Listed here are 8 arsenic-doped crystals that contain phosphorus together with their change in volume per atom, gap between filled and empty levels and distance to the site's neighbours, each obtained from an r2SCAN calculation in the unnamed plane-wave code.

| crystal | crystal structure | defect | change in volume (%) | gap between filled and empty levels (eV) | mean distance to neighbours (Å) |
|---|---|---|---|---|---|
| In5Sb2P3 | Imm2 | As-doped, cell of 30 atoms | 0.7 | 0.0 | 2.6537 |
| InP | zinc blende | As-doped, cell of 32 atoms | 0.6 | 1.0 | 2.6223 |
| AlIn5Sb2P4 | P3m1 | As-doped, cell of 36 atoms | -1.3 | 0.0 | 2.5985 |
| TaP | I4_1md | As-doped, cell of 36 atoms | 0.6 | 0.0 | 2.5778 |
| In2PN | P-4m2 | As-doped, cell of 32 atoms | 0.6 | 0.0 | 2.5564 |
| Ga5InP6 | Cm | As-doped, cell of 24 atoms | 0.9 | 1.6 | 2.4684 |
| CuAg2PSe4 | I-4 | As-doped, cell of 40 atoms | 0.9 | 0.4 | 2.3864 |
| CuPN2 | I-42d | As-doped, cell of 40 atoms | 1.5 | 2.0 | 1.7888 |

Where the gap between filled and empty levels is larger, the change in volume per atom is mostly larger as well. Not every pair follows the pattern. For As-doped InP and As-doped In5Sb2P3, the gaps between filled and empty levels are 1.0 eV and 0.0 eV, so As-doped InP has the larger gap between filled and empty levels, yet the changes in volume per atom are 0.6 % and 0.7 %, and the change in volume per atom of As-doped InP is the smaller one.